Computed mean nearest-neighbour distance, electron affinity and surface energy of selected films with (11-20) faces

For this report I calculated the mean nearest-neighbour distance, electron affinity and surface energy of 9 films with (11-20) faces, using PBEsol in Quantum ESPRESSO 7.5, and the results are gathered in the table below.

| crystal | crystal structure | film | mean nearest-neighbour distance (Å) | electron affinity (eV) | surface energy (J/m²) |
|---|---|---|---|---|---|
| ZnS(11-20) | R3m | 3.8 Å | 2.236 | 3.179 | 0.4 |
| InAlN2(11-20) | P3m1 | 5.0 Å | 1.902 | 4.458 | 1.7 |
| B2PN(11-20) | R3m | 7.2 Å | 1.630 | 4.929 | 0.7 |
| AlIn2As3(11-20) | P3m1 | 4.2 Å | 2.501 | 3.670 | 0.5 |
| GaP(11-20) | wurtzite | 3.8 Å | 2.282 | 3.894 | 0.7 |
| Zn5Se2S3(11-20) | R3m | 5.8 Å | 2.303 | 3.554 | 0.5 |
| InN(11-20) | wurtzite | 3.5 Å | 2.047 | 4.466 | 1.2 |
| In2AsP(11-20) | R3m | 4.2 Å | 2.526 | 3.639 | 0.5 |
| BiP(11-20) | R3m | 10.2 Å | 2.636 | 4.291 | 0.6 |

Broadly speaking, the electron affinity and the surface energy rise together, though there are some exceptions. B2PN(11-20) and InAlN2(11-20) are a case where the tendency fails, since B2PN(11-20) has the larger electron affinity (4.929 eV compared with 4.458 eV) but a surface energy that is lower (0.7 J/m² compared with 1.7 J/m²). Averaged over the 3 crystals that contain nitrogen, the electron affinity is 4.618 eV, compared with 3.704 eV for the rest.